## Results for nitrogen interstitials: defect formation energy and maximum shift of a host atom

For 11 nitrogen interstitials, we calculated defect formation energy and maximum shift of a host atom with SevenNet-0 as implemented in SevenNet 0.13.0, and the results are collected below.

| crystal | crystal structure | defect | defect formation energy (eV) | max. shift of a host atom (Å) |
|---|---|---|---|---|
| Si2GeN4 | Imma | N interstitial, cell of 29 atoms | 4.39 | 0.46 |
| Si5GeN8 | Pm | N interstitial, cell of 43 atoms | 4.34 | 0.63 |
| ZnGeN2 | R3m | N interstitial, cell of 29 atoms | 2.43 | 0.66 |
| LaAuGe | P6_3mc | N interstitial, cell of 25 atoms | -0.53 | 0.42 |
| MnNi3 | Cu3Au type | N interstitial, cell of 33 atoms | 0.66 | 0.10 |
| Co | fcc | N interstitial, cell of 28 atoms | 0.92 | 0.07 |
| CoSi2 | fluorite | N interstitial, cell of 25 atoms | 1.36 | 0.33 |
| TaNbC2 | P4/mmm | N interstitial, cell of 33 atoms | 1.82 | 0.52 |
| WMo2C3 | P-6m2 | N interstitial, cell of 25 atoms | 2.98 | 0.53 |
| HfTiMo2Si4 | Pm | N interstitial, cell of 33 atoms | 0.15 | 0.18 |
| ZrN | rock salt | N interstitial, cell of 33 atoms | 2.18 | 0.36 |

There is a clear tendency in the table for a higher defect formation energy to come with a larger maximum shift of a host atom. The tendency does not hold for the N interstitial in Si2GeN4 compared with the N interstitial in ZnGeN2. Although the defect formation energy of the N interstitial in Si2GeN4 is higher, at 4.39 eV against 2.43 eV, its maximum shift of a host atom of 0.46 Å is smaller than the 0.66 Å of the N interstitial in ZnGeN2.